A table of density, volume per atom and minimum direct gap for crystals of three elements

For 18 crystals of three elements, the density, volume per atom and minimum direct gap were calculated with PBEsol+U using SIESTA, and the results are given below. The mean atomic mass was not calculated with the method above. It follows from the chemical formula.

```
crystal,density (g/cm³),mean atomic mass (u),volume per atom (Å³),minimum direct gap (eV)
Li6CdO4 (P4_2/nmc),3.287,20,10.0,2.745
CaTiO3 (R3m),3.893,27,11.6,2.878
SiGeO4 (P2_1/c),5.220,27,8.7,2.503
Si3SnO8 (R3m),2.299,28,19.9,2.807
ZrSiO4 (P2_1/c),5.049,31,10.0,2.715
TiGeO4 (Cmmm),5.007,31,10.2,1.300
CaCo2O4 (spinel),4.952,32,10.6,2.479
ZrTiO4 (I-4m2),4.342,34,12.9,2.878
Nb2MoO8 (Cmm2),4.439,37,13.9,1.563
ZrGeO4 (I-4m2),4.964,38,12.7,2.973
MgSnO3 (P4mm),4.558,38,13.9,1.232
TaVO5 (I4mm),4.355,45,17.0,0.197
Ta2MoO8 (Cmm2),6.409,53,13.8,1.447
Ta3VO10 (Pm),6.763,54,13.2,1.689
TaSbO5 (I4mm),4.830,55,18.8,1.639
TaSbO5 (P2/m),7.260,55,12.5,0.982
Cu2PbO2 (I4_1/amd),8.321,73,14.6,1.117
InCuSe2 (P6_3/mmc),5.325,84,26.2,0.447
```

The mean atomic mass and the minimum direct gap tend to move in opposite directions: a higher mean atomic mass usually goes with a smaller minimum direct gap. An exception is ZrGeO4, whose mean atomic mass of 38 u is higher than that of SiGeO4 (27 u), while its minimum direct gap, 2.973 eV, is larger than that of SiGeO4, 2.503 eV. The minimum direct gap ranges from 0.197 eV for TaVO5 to 2.973 eV for ZrGeO4.